Distance to the site's neighbours, change in volume per atom and substitution energy of point defects in crystals that contain silicon

Listed below are 18 point defects in crystals that contain silicon with their distance to the site's neighbours, change in volume per atom and substitution energy, all calculated in Quantum ESPRESSO with PBEsol.

| crystal | crystal structure | defect | mean distance to neighbours (Å) | change in volume (%) | substitution energy (eV) |
|---|---|---|---|---|---|
| La2FeCoSi2 | P-4m2 | Pt-doped, cell of 24 atoms | 2.426 | 1.200 | -0.8 |
| CaSi | Cmcm | Y-doped, cell of 32 atoms | 3.407 | -0.734 | -0.5 |
| Si2GeC | P-4m2 | N-doped, cell of 32 atoms | 1.993 | 0.161 | -0.4 |
| SiGe4Sn3 | P-43m | Al-doped, cell of 32 atoms | 2.506 | 0.543 | -0.1 |
| SrSi2 | P4_332 | Ge-doped, cell of 24 atoms | 2.444 | 0.608 | -0.1 |
| Pt2Si | I4/mmm | Pd-doped, cell of 24 atoms | 2.686 | -0.091 | 0.1 |
| Ba3SrSi8 | R32 | Zn-doped, cell of 24 atoms | 2.444 | 0.337 | 0.2 |
| Si3GeC2 | C222_1 | B-doped, cell of 24 atoms | 2.009 | 1.425 | 0.3 |
| TiSi2C3 | P3m1 | Hf-doped, cell of 48 atoms | 2.095 | 1.053 | 0.5 |
| Ca2Si | Pnma | Na-doped, cell of 24 atoms | 3.025 | -1.490 | 1.1 |
| Co3IrSi3Ge | R3 | Au-doped, cell of 32 atoms | 2.648 | 1.120 | 2.4 |
| MoSi2 | P6_222 | Sb-doped, cell of 27 atoms | 2.713 | 2.942 | 3.0 |
| Si3Ge3N8 | Cc | Sb-doped, cell of 28 atoms | 2.049 | 3.210 | 3.7 |
| SiGe5N8 | Pm | Sb-doped, cell of 28 atoms | 2.051 | 2.440 | 3.8 |
| Ca3SiO5 | R3m | Cl-doped, cell of 27 atoms | 2.575 | 5.611 | 4.8 |
| SiO2 | P3_221 | N-doped, cell of 27 atoms | 1.708 | 0.719 | 5.3 |
| BaAl2Si2O8 | P-3 | Sn-doped, cell of 39 atoms | 1.930 | 2.844 | 5.3 |
| Si3N4 | I-43d | Ge-doped, cell of 28 atoms | 2.162 | 6.382 | 6.9 |

Ge-doped Si3N4 has the highest substitution energy in the table (6.9 eV). The lowest belongs to Pt-doped La2FeCoSi2 (-0.8 eV). A higher substitution energy mostly goes with a larger change in volume per atom. Compared with Pt-doped La2FeCoSi2, Na-doped Ca2Si has the higher substitution energy (1.1 eV against -0.8 eV) and still the smaller change in volume per atom (-1.490 % against 1.200 %). N-doped SiO2 and Sb-doped MoSi2 form a further exception: N-doped SiO2 has the higher substitution energy (5.3 eV against 3.0 eV), yet its change in volume per atom is smaller than that of Sb-doped MoSi2 (0.719 % against 2.942 %).

The defects carry no charge, and the energies assume exchange of atoms with the pure elements.